# Crystals that contain titanium: density, formation energy and volume per atom from calculation

For 13 crystals that contain titanium, the density, formation energy and volume per atom were calculated with PBEsol in the unnamed plane-wave code, and the table gathers the results. Mean atomic masses are fixed by the formula alone and are not outputs of the calculations.

| crystal | structure | mean atomic mass (u) | density (g/cm³) | formation energy (eV/atom) | volume per atom (Å³) |
|---|---|---|---|---|---|
| TiAu8 | I4/mmm | 180.40 | 17.7 | -0.120 | 16.884 |
| TiCuRhW | P4mm | 99.54 | 11.7 | -0.150 | 14.116 |
| TiTaCu2 | Heusler | 88.98 | 10.3 | 0.081 | 14.280 |
| TiNb2Mo3 | P4/mmm | 86.92 | 9.0 | -0.099 | 15.966 |
| Ti6GaSn | P-6m2 | 59.45 | 5.9 | -0.343 | 16.593 |
| TiZnCu2Se2S2 | Fmm2 | 57.80 | 4.9 | -0.661 | 19.785 |
| TiNbAl2Co8 | P3m1 | 55.52 | 7.9 | -0.316 | 11.710 |
| BaSrHfTiO6 | P4/nmm | 54.73 | 6.9 | -3.301 | 13.182 |
| Ti3CdNi3Si2 | Amm2 | 54.25 | 6.6 | -0.538 | 13.589 |
| Hf2TiGeO8 | Pmm2 | 50.46 | 8.1 | -2.817 | 10.396 |
| Ti6Ga2B | P-62m | 48.61 | 5.4 | -0.470 | 14.897 |
| TiMo2B6 | R-3m | 33.85 | 6.6 | -0.634 | 8.531 |
| TiSi5C6 | P3m1 | 21.70 | 3.4 | -0.204 | 10.740 |

In most rows, volume per atom and mean atomic mass move together: a larger volume per atom usually comes with a higher mean atomic mass. TiZnCu2Se2S2 and TiCuRhW do not fit the pattern. The volume per atom of TiZnCu2Se2S2, 19.785 Å³, is larger than that of TiCuRhW, 14.116 Å³, but its mean atomic mass is lower: 57.80 u versus 99.54 u. TiAu8 and Ti6GaSn have nearly the same volume per atom, 16.884 Å³ and 16.593 Å³, yet their mean atomic masses differ clearly: 180.40 u against 59.45 u.

These results say nothing about whether each crystal can be made. Some of them have so far existed only on paper.